Below are the basal-plane product of resistivity and mean free path, density of states near the Fermi level and phonon-limited resistivity at 300 K of 6 crystals of space group P4/mmm that contain oxygen, all computed with PBEsol using the unnamed plane-wave code.

| crystal | basal-plane product of resistivity and mean free path (×10⁻¹⁶ Ω m²) | DOS within 0.2 eV of the Fermi level (states/eV per atom) | resistivity from phonons at 300 K (μΩ cm) |
|---|---|---|---|
| La2Y2O | 10.52 | 1.2 | 76 |
| Lu2Y2O | 13.15 | 1.1 | 53 |
| HfTiCO | 7.57 | 0.4 | 19 |
| Zr2Hf2O | 10.71 | 0.7 | 18 |
| SrCuO2 | 13.50 | 0.2 | 10 |
| CaCuO2 | 12.27 | 0.2 | 6 |

In most cases, a crystal with a higher density of states near the Fermi level also has a higher phonon-limited resistivity at 300 K. Zr2Hf2O goes against this: its density of states near the Fermi level is higher than that of HfTiCO (0.7 states/eV per atom against 0.4 states/eV per atom), yet its phonon-limited resistivity at 300 K is lower (18 μΩ cm against 19 μΩ cm).